This entry records the band gaps of 8 crystals that contain phosphorus. The values came from DD-PBE0 calculations run in VASP. Geometry: relaxed with r2SCAN prior to the calculations recorded here. The column for mean atomic mass came from the chemical formula alone, not from any calculation.

\begin{tabular}{lrr}
\hline
crystal & mean atomic mass (u) & band gap (eV) \\
\hline
Ag3P (R-3m) & 89 & 1.723 \\
Ga2SbP (P-4m2) & 73 & 0.558 \\
Na4Ag5P3 (P-1) & 60 & 1.411 \\
Al2Ga2SbP3 (Amm2) & 51 & 0.759 \\
GaP (zinc blende) & 50 & 2.147 \\
Al2GaP3 (I-4m2) & 36 & 2.154 \\
Al4GaP5 (I-4) & 33 & 2.304 \\
BP (zinc blende) & 21 & 1.864 \\
\hline
\end{tabular}

The table showed a tendency for the mean atomic mass to be lower in crystals whose band gap was larger. Against this tendency, the mean atomic mass of Ag3P (89 u) was higher than that of Al2Ga2SbP3 (51 u), even though Ag3P had the larger band gap (1.723 eV against 0.759 eV). Al4GaP5 came out with the largest band gap (2.304 eV), while Ga2SbP had the smallest band gap (0.558 eV).